We calculated the ionisation energy, minimum direct gap and electron affinity of 7 films with (110) faces that contain sulfur with PW91, using PySCF, and collected the results in the table below. All structures had been relaxed with PBEsol before these calculations.

| crystal | crystal structure | film | ionisation energy (eV) | minimum direct gap (eV) | electron affinity (eV) |
|---|---|---|---|---|---|
| HgS(110) | zinc blende | 12.5 Å | 5.43 | 0.517 | 4.9 |
| Ba3Pb2S5(110) | – | 11 Å, Pb at the surface | 5.23 | 0.619 | 4.6 |
| Cd2SeS(110) | – | 9 Å, S at the surface | 5.82 | 1.463 | 4.4 |
| CdS(110) | zinc blende | 8.2 Å | 6.04 | 1.767 | 4.3 |
| SnS(110) | rock salt | 8.1 Å | 4.63 | 0.955 | 3.7 |
| AlAgS2(110) | I-42d | 4.0 Å | 6.46 | 3.038 | 3.7 |
| BaS(110) | – | 11 Å, Ba at the surface | 3.64 | 1.640 | 2.0 |

HgS(110) has the largest electron affinity in the table, at 4.9 eV. BaS(110) has the smallest electron affinity, at 2.0 eV. As a rule, a larger electron affinity comes with a smaller minimum direct gap here, with some exceptions. Compare CdS(110) and SnS(110). The electron affinity is 4.3 eV for CdS(110) and 3.7 eV for SnS(110), so CdS(110) has the larger electron affinity. Still, its minimum direct gap of 1.767 eV is larger than the 0.955 eV of SnS(110).